**Crystals that contain bismuth: transverse speed of sound, density and volume per atom**

For 9 crystals that contain bismuth, we calculated transverse speed of sound, density and volume per atom with PBEsol, using the unnamed code. The results are given in the following table.

| crystal | transverse speed of sound (km/s) | density (g/cm³) | volume per atom (Å³) |
|---|---|---|---|
| In4BiAs3 (P-43m) | 1.90 | 6.087 | 30.453 |
| In2BiAs (P-4m2) | 1.67 | 6.498 | 32.808 |
| In4Bi3As (P-43m) | 1.50 | 6.828 | 35.296 |
| InBi (zinc blende) | 1.43 | 7.085 | 37.946 |
| Cd2BiSbO6 (R3) | 2.20 | 7.936 | 13.633 |
| CdBiO3 (R3) | 2.03 | 8.550 | 14.348 |
| ThBi (NiAs type) | 1.55 | 10.803 | 33.895 |
| ThBi (CsCl type) | 1.58 | 12.475 | 29.351 |
| PtBi (NiAs type) | 1.52 | 14.830 | 22.622 |

The volume per atom and the transverse speed of sound tend to move in opposite directions: a larger volume per atom usually comes with a lower transverse speed of sound. An exception is found in In2BiAs and PtBi. The volume per atom is 32.808 Å³ for In2BiAs and 22.622 Å³ for PtBi, so In2BiAs has the larger volume per atom, while its transverse speed of sound, 1.67 km/s, is higher than that of PtBi, 1.52 km/s. Of all entries, InBi shows the lowest transverse speed of sound, 1.43 km/s, and Cd2BiSbO6 the highest, 2.20 km/s.